## The calculated density of states near the Fermi level, outward shift of the neighbours and maximum shift of a host atom of a set of point defects in crystals that contain palladium

Using r2SCAN+D3(BJ)-ATM in the unnamed code, we calculated the density of states near the Fermi level, outward shift of the neighbours and maximum shift of a host atom of 6 point defects in crystals that contain palladium, and the results are collected in the table below.

| crystal | crystal structure | defect | DOS within 0.4 eV of the Fermi level (states/eV per atom) | mean outward shift of neighbours (Å) | max. shift of a host atom (Å) |
|---|---|---|---|---|---|
| Pd5GeSn | P4/mmm | Pd vacancy (12-fold site), cell of 27 atoms | 0.24 | -0.029 | 0.0 |
| ScPd6Sb | P4/mmm | Sb-on-Sc antisite, cell of 32 atoms | 0.40 | 0.014 | 0.1 |
| Cu4Pd | I4/m | Pd vacancy, cell of 29 atoms | 0.30 | -0.061 | 0.1 |
| PdPt | P4/mmm | Pd vacancy, cell of 31 atoms | 1.39 | -0.063 | 0.1 |
| Cu2AuPd6Sn3 | Pmmm | Cu vacancy, cell of 23 atoms | 0.38 | -0.015 | 0.1 |
| CuPd2Sn | P4/mmm | Sn-on-Cu antisite, cell of 32 atoms | 0.42 | 0.055 | 0.2 |

For density of states near the Fermi level, the Pd vacancy in PdPt sits at the upper end of the table with 1.39 states/eV per atom and the Pd vacancy in Pd5GeSn at the lower end with 0.24 states/eV per atom. The density of states near the Fermi level and the maximum shift of a host atom move together for most of these crystals, a higher density of states near the Fermi level generally coming with a larger maximum shift of a host atom. The trend is not without exceptions. The density of states near the Fermi level of the Pd vacancy in PdPt is higher than that of the Sn-on-Cu antisite in CuPd2Sn, 1.39 states/eV per atom compared with 0.42 states/eV per atom, but the maximum shift of a host atom of the Pd vacancy in PdPt is smaller: 0.1 Å against 0.2 Å.